Below are 13 crystals of space group R-3m with their elastic constant C11, elastic constant C12 and elastic constant C44. The values come from PET-MAD-S 1.6 calculations in UPET 0.3.1.

| crystal | C11 (GPa) | C12 (GPa) | C44 (GPa) |
|---|---|---|---|
| K4HgAs2 | 27 | 10 | 4 |
| Ga2CS | 286 | 82 | 59 |
| Sr2InCdHg4 | 50 | 34 | 8 |
| Zr2HfMoF12 | 130 | 45 | 78 |
| RbYS2 | 92 | 23 | 27 |
| Ta4Nb3C7 | 402 | 121 | 191 |
| Ba5Al9 | 74 | 18 | 30 |
| Cs2Rb2PI | 13 | 8 | 4 |
| In2CS | 196 | 57 | 43 |
| YHfC2 | 279 | 70 | 116 |
| CuAu6 | 159 | 109 | 21 |
| BaCdF4 | 85 | 76 | 30 |
| Al2CS | 339 | 40 | 81 |

Where the elastic constant C12 is higher, the elastic constant C11 is mostly higher too. Compare CuAu6 with Al2CS: the elastic constant C12 is 109 GPa and 40 GPa respectively, so CuAu6 has the higher elastic constant C12, yet its elastic constant C11 is lower (159 GPa against 339 GPa). Bear in mind that some of these crystals exist only on paper, and calculations like these cannot tell whether all of them can be made.